The following table holds the mean nearest-neighbour distance, shear modulus and elastic constant C11 of 10 crystals that contain sodium. Each value was obtained from a PBEsol calculation in VASP.

| crystal | mean nearest-neighbour distance (Å) | shear modulus (GPa) | C11 (GPa) |
|---|---|---|---|
| KNa2Sb (Heusler) | 3.328 | 14 | 33 |
| NaLi2P (Heusler) | 2.687 | 30 | 74 |
| NaSn3 (Cu3Au type) | 3.308 | 13 | 57 |
| KNa2As (Heusler) | 3.173 | 15 | 38 |
| NaAgF2 (P4/mmm) | 2.391 | 15 | 78 |
| Na3PSe4 (P-42_1c) | 2.498 | 10 | 41 |
| Na3SbTe4 (I-43m) | 2.943 | 6 | 25 |
| NaGaSe2 (R-3m) | 2.700 | 27 | 96 |
| K2NaScF6 (Fm-3m) | 2.226 | 25 | 92 |
| Na3BrCl2 (P-6m2) | 2.843 | 11 | 40 |

At 3.328 Å, the mean nearest-neighbour distance of KNa2Sb is the largest in the table. At the other end stands K2NaScF6, with 2.226 Å. On the whole, the crystals with the larger mean nearest-neighbour distance are those with the lower elastic constant C11. Compare NaSn3 with Na3SbTe4. The mean nearest-neighbour distance is 3.308 Å for NaSn3 and 2.943 Å for Na3SbTe4. The elastic constant C11, however, is 57 GPa for NaSn3 and 25 GPa for Na3SbTe4, so it is higher for NaSn3.